## Results for crystals that contain germanium: density, volume per atom, band gap and effective hole mass

For 6 crystals that contain germanium, the table gives the density, volume per atom, band gap and effective hole mass as calculated with revPBE+D3(BJ) in CP2K.

```
crystal	structure	density (g/cm³)	volume per atom (Å³)	band gap (eV)	hole mass (mₑ)
ZnGeP2	I-42d	4.272	19.43	1.3	0.2
SiGeSn2O8	P2/m	6.114	10.55	1.1	1.6
Ge2N2O	Cmc2_1	4.590	13.69	2.8	1.8
Si2GeSnO8	Pmmm	5.530	9.40	2.1	1.5
Mg2GeSnO6	R3	5.192	10.74	3.0	2.1
KAlGeO4	P6_3	3.112	15.45	3.9	2.3
```

No crystal here exceeds KAlGeO4 in effective hole mass, and none falls below ZnGeP2. The effective hole mass and the band gap mostly rise together: crystals with a larger effective hole mass usually show a larger band gap. Compare SiGeSn2O8 and ZnGeP2: the first has the larger effective hole mass, 1.6 mₑ against 0.2 mₑ, but its band gap is smaller, 1.1 eV against 1.3 eV.

Band gaps calculated with revPBE+D3(BJ) are usually smaller than measured ones. Not all of the crystals considered here are known to be obtainable, since calculations of this kind cannot decide the question, and some exist only on paper.